Using VASP 6.6.1 with MVS, we computed refractive index at 589 nm and band gap for 6 crystals that contain germanium. The values follow. Prior to these runs, each structure was relaxed with r2SCAN+rVV10.

```json
[
  {"crystal": "PdGeTe3 (C2/m)", "refractive index at 589 nm": 3.863, "band gap (eV)": 0.7},
  {"crystal": "PdGeS3 (C2/m)", "refractive index at 589 nm": 3.369, "band gap (eV)": 1.3},
  {"crystal": "GePb5O8 (P-1)", "refractive index at 589 nm": 2.539, "band gap (eV)": 2.8},
  {"crystal": "PdGeO3 (C2/m)", "refractive index at 589 nm": 2.291, "band gap (eV)": 0.8},
  {"crystal": "GeSnO3 (R-3)", "refractive index at 589 nm": 2.106, "band gap (eV)": 3.1},
  {"crystal": "Ge2O3 (R-3)", "refractive index at 589 nm": 2.053, "band gap (eV)": 3.3}
]
```

Values of refractive index at 589 nm run from 2.053 (Ge2O3) up to 3.863 (PdGeTe3). Crystals whose refractive index at 589 nm is higher tend to have a smaller band gap. An exception: PdGeS3 has the higher refractive index at 589 nm (3.369 against 2.291 for PdGeO3) but a larger band gap (1.3 eV against 0.8 eV).